This table covers 9 films that contain arsenic. For each crystal it gives the band gap, electron affinity and ionisation energy. The values come from calculations with PBE+D3(BJ), run in CP2K. The structures used here were not relaxed with the same method. Their relaxation had been done with PBE.

```
crystal         crystal structure    film  band gap (eV)  electron affinity (eV)  ionisation energy (eV)
GaInAs2(11-20)               P3m1   8.4 Å          1.145                   3.856                    5.00
GaAs(110)             zinc blende  22.4 Å          0.549                   4.186                    4.73
Al3As2P(11-20)               P3m1   8.0 Å          1.268                   4.321                    5.59
Al2AsP(11-20)                 R3m  11.9 Å          1.142                   4.462                    5.60
Ga3AlAs4(010)                  Cm   6.1 Å          0.896                   4.473                    5.37
Ga2SbAs(11-20)                R3m   6.4 Å          0.170                   4.618                    4.79
GaIn2AsP2(010)               Imm2   6.2 Å          0.381                   4.625                    5.01
AlInAsP(11-20)                R3m   6.2 Å          0.523                   4.749                    5.27
GaAlAs2(11-20)                R3m   6.1 Å          0.346                   4.829                    5.17
```

No crystal in the table has an electron affinity above that of GaAlAs2(11-20), which is 4.829 eV. None has an electron affinity below that of GaInAs2(11-20), which is 3.856 eV. Where the band gap is larger, the electron affinity is usually smaller. Al2AsP(11-20) and GaAs(110) form an exception. Al2AsP(11-20) has the larger band gap of the two, with 1.142 eV against 0.549 eV. Its electron affinity, however, is larger, with 4.462 eV against 4.186 eV. The comparison of AlInAsP(11-20) with Ga2SbAs(11-20) also runs against the tendency. The band gap is 0.523 eV for AlInAsP(11-20) and 0.170 eV for Ga2SbAs(11-20), so it is larger for AlInAsP(11-20). The electron affinity is 4.749 eV for AlInAsP(11-20) and 4.618 eV for Ga2SbAs(11-20), so it is larger for AlInAsP(11-20).